For 8 crystals that contain molybdenum, the formation energy and mean nearest-neighbour distance were calculated with PBEsol using GPAW 26.7.0, and the results are collected in the table below. Unlike the other columns, the mean atomic mass requires no calculation, as it is fixed by the formula.

```json
[
  {"crystal": "MoTeN3F3", "structure": "Cm", "mean atomic mass (u)": 40.32, "formation energy (eV/atom)": -0.8037, "mean nearest-neighbour distance (Å)": 1.6698},
  {"crystal": "WMoTeO9", "structure": "P-3m1", "mean atomic mass (u)": 45.95, "formation energy (eV/atom)": -1.6500, "mean nearest-neighbour distance (Å)": 1.8874},
  {"crystal": "TiMoCN", "structure": "R3m", "mean atomic mass (u)": 42.46, "formation energy (eV/atom)": -0.8452, "mean nearest-neighbour distance (Å)": 2.1107},
  {"crystal": "AlMo3", "structure": "Pm-3n", "mean atomic mass (u)": 78.71, "formation energy (eV/atom)": -0.2412, "mean nearest-neighbour distance (Å)": 2.5334},
  {"crystal": "NbMoAs4", "structure": "P2/m", "mean atomic mass (u)": 81.42, "formation energy (eV/atom)": -0.4470, "mean nearest-neighbour distance (Å)": 2.5674},
  {"crystal": "AgMo", "structure": "Cmmm", "mean atomic mass (u)": 101.91, "formation energy (eV/atom)": 0.4679, "mean nearest-neighbour distance (Å)": 2.6335},
  {"crystal": "RuMo3", "structure": "P2_1/m", "mean atomic mass (u)": 97.23, "formation energy (eV/atom)": 0.2240, "mean nearest-neighbour distance (Å)": 2.6432},
  {"crystal": "Rb2MoAsP", "structure": "Immm", "mean atomic mass (u)": 74.56, "formation energy (eV/atom)": 0.0538, "mean nearest-neighbour distance (Å)": 2.7594}
]
```

Crystals with a higher formation energy generally have a larger mean nearest-neighbour distance as well, although the trend is not without exceptions. The tendency does not hold for AgMo and Rb2MoAsP. The formation energy is 0.4679 eV/atom for AgMo and 0.0538 eV/atom for Rb2MoAsP, while the mean nearest-neighbour distance is 2.6335 Å and 2.7594 Å respectively, so the mean nearest-neighbour distance of AgMo is smaller. At 2.7594 Å, the mean nearest-neighbour distance of Rb2MoAsP is the largest in the set. At the other end, MoTeN3F3 has a mean nearest-neighbour distance of 1.6698 Å.